I've put the band gap and bulk modulus of 9 crystals of two elements into the table below. The figures come from r2SCAN+SOC calculations run in the unnamed plane-wave code. Just to be clear, the mean atomic masses are not computed results but are simply derived from the formulae.

| crystal | structure | band gap (eV) | mean atomic mass (u) | bulk modulus (GPa) |
|---|---|---|---|---|
| TlI | CsCl type | 1.1 | 165.6 | 20 |
| AuZn | CsCl type | 0.0 | 131.2 | 139 |
| LuN | rock salt | 0.1 | 94.5 | 186 |
| HgF2 | fluorite | 1.1 | 79.5 | 106 |
| K2Te | antifluorite | 2.4 | 68.6 | 14 |
| LiI | rock salt | 4.7 | 66.9 | 21 |
| InN | wurtzite | 0.1 | 64.4 | 140 |
| Na2Te | antifluorite | 2.4 | 57.9 | 21 |
| Li2Te | antifluorite | 2.7 | 47.2 | 27 |

LuN has the highest bulk modulus in the table, at 186 GPa, and K2Te the lowest, at 14 GPa. If you compare two crystals, the one with the higher bulk modulus usually has the smaller band gap. Take Li2Te and TlI, which do not fit: the bulk modulus of Li2Te is higher (27 GPa, against 20 GPa for TlI), whilst its band gap is larger (2.7 eV, against 1.1 eV). There's a further case with LiI and K2Te. Of the two, LiI has the higher bulk modulus, 21 GPa compared with 14 GPa, but its band gap of 4.7 eV is larger than the 2.4 eV of K2Te. The bulk modulus decreases consistently along Li2Te 27 GPa, Na2Te 21 GPa, K2Te 14 GPa, in which one element is exchanged for the one below it in the same group. The mean bulk modulus is 21 GPa for the 3 crystals that contain tellurium and 102 GPa for all the others.